Calculated values: substitution energy, density of states near the Fermi level and distance to the site's neighbours of point defects in crystals that contain niobium

This table covers 8 point defects in crystals that contain niobium. For each it gives substitution energy, density of states near the Fermi level and distance to the site's neighbours, as calculated with BEEF-vdW using VASP 6.6.1.

\begin{tabular}{lrrrrr}
\hline
crystal & crystal structure & defect & substitution energy (eV) & DOS within 0.4 eV of the Fermi level (states/eV per atom) & mean distance to neighbours (Å) \\
\hline
NbN & WC type & As-doped, cell of 36 atoms & 4.8 & 0.15 & 2.389 \\
NbAl5Ni2 & I4/mmm & Co-doped, cell of 32 atoms & 0.1 & 0.34 & 2.583 \\
Nb2Si3C5 & P3m1 & B-doped, cell of 40 atoms & 0.9 & 0.35 & 2.095 \\
CaNbPd6 & P4/mmm & Mg-doped, cell of 32 atoms & 0.2 & 0.42 & 2.887 \\
NbAlCo2 & Heusler & Ni-doped, cell of 32 atoms & 0.2 & 0.46 & 2.596 \\
Nb2C & CdI2 type & Ge-doped, cell of 27 atoms & 4.0 & 0.56 & 2.414 \\
TiNb2Mo3 & P4/mmm & Hf-doped, cell of 24 atoms & 0.4 & 1.16 & 2.827 \\
Nb & bcc & Pt-doped, cell of 32 atoms & -1.6 & 1.34 & 2.866 \\
\hline
\end{tabular}

At 2.887 Å, the distance to the site's neighbours of Mg-doped CaNbPd6 is the largest here. The distance to the site's neighbours of B-doped Nb2Si3C5, 2.095 Å, is the smallest. Crystals with a higher substitution energy mostly have a smaller distance to the site's neighbours. Not every pair fits. For Hf-doped TiNb2Mo3 the substitution energy is 0.4 eV, for Co-doped NbAl5Ni2 it is 0.1 eV, so Hf-doped TiNb2Mo3 has the higher substitution energy. Its distance to the site's neighbours, 2.827 Å, is still larger than that of Co-doped NbAl5Ni2, 2.583 Å. Defect energies are for neutral defects. Atoms are taken from or given to the pure elements.